Carbon interstitials: density of states near the Fermi level and defect formation energy

I ran PBEsol calculations in VASP 6.6.1 on 10 carbon interstitials, and the table below collects their density of states near the Fermi level and defect formation energy.

| crystal | crystal structure | defect | DOS within 0.4 eV of the Fermi level (states/eV per atom) | defect formation energy (eV) |
|---|---|---|---|---|
| NbN | WC type | C interstitial, cell of 37 atoms | 0.16 | 5.29 |
| Hf4CN3 | I4/mmm | C interstitial, cell of 33 atoms | 0.22 | 4.82 |
| TaWMo2N4 | P3m1 | C interstitial, cell of 33 atoms | 0.34 | 4.38 |
| NiSi2 | I4/mcm | C interstitial, +0.8% biaxial strain in the (001) plane, cell of 25 atoms | 0.31 | 2.05 |
| Ba | bcc | C interstitial, cell of 33 atoms | 1.45 | 2.02 |
| AlCuIr | Pmmm | C interstitial, cell of 25 atoms | 0.32 | 1.45 |
| ScNbSi4 | I4/mmm | C interstitial, cell of 25 atoms | 0.46 | 1.17 |
| FeNi | P4/mmm | C interstitial, −4.5% biaxial strain in the (001) plane, cell of 33 atoms | 0.92 | 1.02 |
| Ti3Al8Mo | Imm2 | C interstitial, cell of 25 atoms | 0.52 | 0.07 |
| Zr3CN | R-3 | C interstitial, cell of 31 atoms | 0.51 | -1.49 |

Crystals with a higher density of states near the Fermi level mostly have a lower defect formation energy, though not in every case. Compare the C interstitial in Ba with the C interstitial in Zr3CN: the C interstitial in Ba has the higher density of states near the Fermi level (1.45 states/eV per atom versus 0.51 states/eV per atom), but a defect formation energy (2.02 eV) that is higher than that of the C interstitial in Zr3CN (-1.49 eV).

All defects are neutral. Their energies refer to atoms exchanged with the pure elements.